## Table of change in volume per atom, distance to the site's neighbours and substitution energy for point defects in crystals that contain barium

The unnamed code was used with r2SCAN to calculate the change in volume per atom, distance to the site's neighbours and substitution energy of the 10 point defects in crystals that contain barium tabulated below.

```
crystal,crystal structure,defect,change in volume (%),mean distance to neighbours (Å),substitution energy (eV)
BaAgBi,P6_3/mmc,"Rb-doped, cell of 24 atoms",0.876,3.75,1.691
BaNb4O6,P4/mmm,"Ca-doped, cell of 44 atoms",-0.690,2.90,1.002
BaPdSiGe2,I4mm,"Sn-doped, cell of 25 atoms",1.663,2.72,0.077
Ba2NaTa3O9,P-3m1,"S-doped, cell of 30 atoms",2.959,2.39,3.703
Ba2CuHgS4,P4/mmm,"P-doped, cell of 32 atoms",-1.412,2.34,2.350
BaCu6As2,P4/mmm,"P-doped, cell of 36 atoms",-0.678,2.34,-0.169
Ba2Nb5O9,P4/mmm,"Sb-doped, cell of 32 atoms",3.759,2.29,5.224
Ba2In2O5,Ima2,"Pb-doped, cell of 36 atoms",2.115,2.29,2.376
Ba2IrO4,I4/mmm,"P-doped, cell of 35 atoms",3.394,2.23,4.918
Ba2ZnAsN,P2_1/m,"In-doped, cell of 40 atoms",1.240,2.11,0.914
```

Sb-doped Ba2Nb5O9 has the highest substitution energy of all entries, at 5.224 eV. At the other end is P-doped BaCu6As2, with -0.169 eV. On the whole, substitution energy and change in volume per atom rise together: where the substitution energy is higher, the change in volume per atom tends to be larger as well. P-doped Ba2CuHgS4 and Sn-doped BaPdSiGe2 go against this tendency. The substitution energy of P-doped Ba2CuHgS4 is higher (2.350 eV compared with 0.077 eV), but its change in volume per atom, at -1.412 %, is smaller than the 1.663 % of Sn-doped BaPdSiGe2. P-doped Ba2CuHgS4 and Pb-doped Ba2In2O5 have nearly the same substitution energy (2.350 eV and 2.376 eV) but clearly different values of change in volume per atom (-1.412 % and 2.115 %). The pure elements serve as the source and sink of exchanged atoms, and all defects are neutral.